**Defect formation energy and maximum shift of a host atom for point defects in crystals that contain arsenic**

Here is what I got for 9 point defects in crystals that contain arsenic. The table lists their defect formation energy and maximum shift of a host atom, all calculated with PET-MAD-S 1.6 in UPET.

| crystal | crystal structure | defect | defect formation energy (eV) | max. shift of a host atom (Å) |
|---|---|---|---|---|
| CdPd5As | P4/mmm | Pd-on-As antisite, cell of 28 atoms | 3.27 | 0.102 |
| Al3GaSbAs3 | R3m | As-on-Ga antisite, cell of 32 atoms | 1.84 | 0.111 |
| Al5Ga2Sb2As5 | R3m | Sb-on-Al antisite (site 3 of 5), cell of 42 atoms | 2.79 | 0.230 |
| NbMoAs2 | P-3m1 | As-on-Nb antisite (site 2 of 2), cell of 32 atoms | 3.66 | 0.263 |
| Zn4HgAs3 | P4/mmm | Hg interstitial, cell of 33 atoms | 1.74 | 0.385 |
| Sb2As2Te5Se | Cm | As vacancy (next to 6 Te), cell of 29 atoms | 0.79 | 0.427 |
| GaIn4As5 | R3m | As vacancy (site 4 of 5), cell of 29 atoms | 2.61 | 0.437 |
| AlGa3As3P | R3m | P vacancy, cell of 31 atoms | 3.69 | 0.489 |
| LaPd2As2 | I4/mmm | La interstitial, cell of 26 atoms | 2.41 | 2.132 |

Of all the entries, the La interstitial in LaPd2As2 comes out with the largest maximum shift of a host atom (2.132 Å), while the smallest maximum shift of a host atom belongs to the Pd-on-As antisite in CdPd5As (0.102 Å). For these entries the defect formation energy and the maximum shift of a host atom look unrelated, at least without a clear trend one way or the other. These are neutral defects. Their energies are for atoms exchanged with the pure elements.